Table of longitudinal speed of sound, elastic constant C11 and transverse speed of sound for crystals of two elements

I calculated the longitudinal speed of sound, elastic constant C11 and transverse speed of sound of 12 crystals of two elements with optB86b-vdW, using VASP, and the values are collected in the table below. The mean atomic mass I list is simply worked out from the formula of each crystal.

```
crystal,longitudinal speed of sound (km/s),C11 (GPa),transverse speed of sound (km/s),mean atomic mass (u)
NiCu2 (fluorite),4.2,129.58,1.0,61.9
PtSn2 (fluorite),3.5,141.16,1.5,144.2
InSb (zinc blende),3.4,56.12,1.8,118.3
PbS (rock salt),3.7,148.73,2.1,119.6
InAs (zinc blende),3.9,72.43,2.1,94.9
LiZn (Fd-3m),4.4,59.19,2.5,36.2
LiGa (Fd-3m),4.4,61.73,2.6,38.3
InN (zinc blende),5.4,162.90,2.7,64.4
Rh2As (antifluorite),5.5,363.82,2.7,93.6
AlIr7 (Fm-3m),5.5,524.83,3.1,171.6
Co2P (antifluorite),7.3,439.36,4.0,49.6
AlCo (CsCl type),7.3,291.15,4.3,43.0
```

Where the longitudinal speed of sound is higher, the elastic constant C11 is mostly higher as well. I'd point out LiZn and PtSn2 as a counterexample. LiZn has a longitudinal speed of sound of 4.4 km/s and PtSn2 one of 3.5 km/s, while their elastic constants C11 are 59.19 GPa and 141.16 GPa, so the elastic constant C11 of LiZn is lower. AlIr7 comes out on top in elastic constant C11 at 524.83 GPa, while InSb sits at the bottom with 56.12 GPa.